## Table of density, formation energy and minimum direct gap for crystals of four elements

Calculations with r2SCAN in VASP gave density, formation energy and minimum direct gap for 6 crystals of four elements, as tabulated below. Calculations like these say nothing about whether every crystal here can be made, and some are known only on paper.

```
crystal     structure  density (g/cm³)  formation energy (eV/atom)  minimum direct gap (eV)
ScAlBN3         P-3m1              3.3                      -0.758                    1.449
Ba2HfGeO6      P4/mmm              7.8                      -3.064                    2.431
CaPbPBr          Pmm2              3.8                      -0.956                    1.243
Al5GaAs2P4         Cm              3.1                      -0.662                    1.934
SnPb4Se2S3       I4mm              7.2                      -0.618                    0.208
LiScAg2Cl6      Fm-3m              3.5                      -1.420                    2.276
```

At the top of the minimum direct gap range is Ba2HfGeO6 with 2.431 eV. At the bottom is SnPb4Se2S3 with 0.208 eV. Formation energy and minimum direct gap tend to move in opposite directions: where formation energy is higher, minimum direct gap is usually smaller. Compare Al5GaAs2P4 and CaPbPBr: Al5GaAs2P4 has the higher formation energy (-0.662 eV/atom, -0.956 eV/atom), yet its minimum direct gap of 1.934 eV is larger than that of CaPbPBr, 1.243 eV.